Below are 10 films with (110) faces. Their density of states near the Fermi level and work function come from optB86b-vdW calculations carried out in VASP. Each crystal structure had been relaxed with PBE beforehand.

| crystal | crystal structure | film | DOS within 0.2 eV of the Fermi level (states/eV per atom) | work function (eV) |
|---|---|---|---|---|
| AlRh(110) | CsCl type | 4.2 Å | 0.582 | 4.96 |
| AlNi(110) | CsCl type | 12.3 Å | 0.489 | 4.92 |
| Al2NiCu(110) | P4/mmm | 4.1 Å | 0.361 | 4.82 |
| FeNi(110) | – | 9 Å, Fe at the surface | 0.969 | 4.78 |
| Mo(110) | bcc | 20.1 Å | 0.779 | 4.76 |
| AlFe(110) | CsCl type | 10.2 Å | 1.051 | 4.70 |
| WSiGe(110) | I4mm | 7.0 Å | 0.675 | 4.56 |
| ScRu(110) | CsCl type | 18.2 Å | 0.952 | 4.29 |
| ScCu(110) | CsCl type | 9.2 Å | 0.995 | 3.72 |
| ZrC(110) | rock salt | 10.0 Å | 0.334 | 3.50 |

No clear link between density of states near the Fermi level and work function can be seen in these values. The highest density of states near the Fermi level belongs to AlFe(110), at 1.051 states/eV per atom. The lowest belongs to ZrC(110), at 0.334 states/eV per atom.